# A comparison of density, lattice parameter a and lattice parameter b among crystals of space group Immm that contain palladium

For each of 6 crystals of space group Immm that contain palladium, we calculated the density, lattice parameter a and lattice parameter b with PET-MAD-S 1.6, using UPET 0.3.1.

```
crystal  density (g/cm³)   a (Å)  b (Å)
Ba2PdO3             6.79  3.8503   4.10
Ag2PdO2             8.59  3.0097   4.53
VPd2               10.36  2.7416   3.73
Pd2Mo              11.54  2.7463   3.95
Sr2PdO3             6.05  3.5328   4.00
Ag2Pd              10.80  2.8840   4.01
```

At the two ends of the lattice parameter b range stand Ag2PdO2, at the top with 4.53 Å, and VPd2, at the bottom with 3.73 Å. On the whole, the larger the lattice parameter b, the larger the lattice parameter a. Ag2PdO2 goes against the trend when set beside Ba2PdO3. Its lattice parameter b is larger, 4.53 Å against 4.10 Å, while its lattice parameter a is smaller, 3.0097 Å against 3.8503 Å. Mean lattice parameter b: 4.21 Å for the 3 crystals that contain oxygen, 3.90 Å for all others.